## Substitution energy and change in volume per atom of boron-doped crystals that contain carbon

The table below lists the substitution energy and change in volume per atom of 12 boron-doped crystals that contain carbon, as calculated with MACE-MPA-0 in MACE 0.3.16.

| crystal | crystal structure | defect | substitution energy (eV) | change in volume (%) |
|---|---|---|---|---|
| Nb4PC2S | P-6m2 | B-doped, +2.4% biaxial strain in the (0001) plane, cell of 32 atoms | -0.502 | 0.1 |
| Si3C | P3m1 | B-doped, cell of 36 atoms | -0.402 | 0.3 |
| Si2GeC | P6_3mc | B-doped, cell of 32 atoms | -0.397 | 0.4 |
| SiC2N4 | Pn-3m | B-doped, cell of 28 atoms | -0.325 | 1.0 |
| W2C | Pbcn | B-doped, cell of 24 atoms | -0.082 | 0.5 |
| Pt2Si3Sn2C3 | P3m1 | B-doped, cell of 40 atoms | 0.516 | 0.6 |
| Hf2Ti2CN3 | P4/mmm | B-doped, cell of 32 atoms | 0.656 | 0.6 |
| TiNbInC | P-6m2 | B-doped, cell of 32 atoms | 0.793 | 0.5 |
| WSiC2 | R3m | B-doped, cell of 28 atoms | 1.027 | -3.1 |
| HfSi5C6 | Pm | B-doped, cell of 24 atoms | 1.459 | 1.4 |
| SiC | zinc blende | B-doped, cell of 32 atoms | 1.472 | -1.7 |
| TiSi4C5 | Cm | B-doped, cell of 30 atoms | 1.879 | -2.3 |

B-doped HfSi5C6 shows the largest change in volume per atom in the table (1.4 %), while the smallest belongs to B-doped WSiC2 (-3.1 %). The substitution energy does not follow the change in volume per atom in any evident way here. Here the defects are neutral, and the energies are for atoms exchanged with the pure elements.